Surface energy and work function for films with (110) faces

The following table contains calculated surface energy and work function for 10 films with (110) faces. All calculations used PBEsol and were run in VASP.

| crystal | crystal structure | film | surface energy (J/m²) | work function (eV) |
|---|---|---|---|---|
| CoRuSiGe(110) | P4mm | 6.6 Å | 1.45 | 4.80 |
| CaCdAu2(110) | Heusler | 4.9 Å | 0.68 | 3.34 |
| MnNi2Ge(110) | Heusler | 6.1 Å | 1.61 | 4.66 |
| Si3Ge2C3(110) | Fmm2 | 11.9 Å | 1.73 | 4.82 |
| Ti2N(110) | I4_1/amd | 10.2 Å | 3.01 | 3.31 |
| NiCu(110) | P4/mmm | 12.2 Å | 2.25 | 5.00 |
| CoNi(110) | P4/mmm | 3.4 Å | 2.70 | 4.91 |
| GdN(110) | rock salt | 10.4 Å | 1.96 | 2.38 |
| Fe4Ni(110) | I4/m | 8.9 Å | 2.99 | 4.16 |
| VAu4(110) | I4/m | 9.0 Å | 1.43 | 4.99 |

The work function ranges from 2.38 eV for GdN(110) to 5.00 eV for NiCu(110). We find no consistent trend linking the surface energy to the work function among the entries listed. With a work function of 4.82 eV for Si3Ge2C3(110) and 4.91 eV for CoNi(110), the two crystals are almost equal in this respect, but the surface energy is 1.73 J/m² for Si3Ge2C3(110) and 2.70 J/m² for CoNi(110).